## Crystals that contain cadmium, with calculated effective electron mass, effective hole mass and minimum direct gap

Calculations with PBE+D3(BJ) in CP2K 2026.2 gave the effective electron mass, effective hole mass and minimum direct gap of the 10 crystals that contain cadmium listed here. Structural relaxation had been carried out earlier with a different method, PBEsol. Unlike the other columns, the mean atomic mass was derived from the formula rather than calculated.

| crystal | structure | electron mass (mₑ) | mean atomic mass (u) | hole mass (mₑ) | minimum direct gap (eV) |
|---|---|---|---|---|---|
| MgZn2CdO4 | Cm | 0.17 | 41.43 | 0.56 | 0.9 |
| MgZn3CdS5 | R3m | 0.18 | 49.32 | 0.54 | 1.7 |
| MgZnCdS3 | P3m1 | 0.19 | 49.71 | 0.46 | 1.8 |
| Cd4SiSnO8 | I-4 | 0.23 | 51.74 | 2.24 | 1.0 |
| ZnCd5S6 | R3 | 0.14 | 68.32 | 0.36 | 1.3 |
| Zn2CdTeSe2 | P3m1 | 0.08 | 88.12 | 0.19 | 0.6 |
| ZnCd7Se8 | P3m1 | 0.07 | 92.75 | 0.20 | 0.7 |
| MgZnCdTe3 | P3m1 | 0.11 | 97.48 | 0.23 | 1.1 |
| Zn2CdHgTe4 | I-4 | 0.05 | 119.27 | 0.12 | 0.6 |
| ZnCd3HgTe5 | Cm | 0.04 | 124.12 | 0.11 | 0.5 |

MgZnCdS3 showed the largest minimum direct gap in the table (1.8 eV), while the smallest minimum direct gap, 0.5 eV, was found for ZnCd3HgTe5. Crystals with a larger minimum direct gap tended to have a larger effective electron mass as well.

An exception was MgZn3CdS5: its minimum direct gap of 1.7 eV was larger than the 1.0 eV of Cd4SiSnO8, yet its effective electron mass, 0.18 mₑ, was smaller than that of Cd4SiSnO8, 0.23 mₑ. A mean minimum direct gap of 1.6 eV was found for the 3 crystals that contain sulfur, compared with 0.8 eV for the remainder.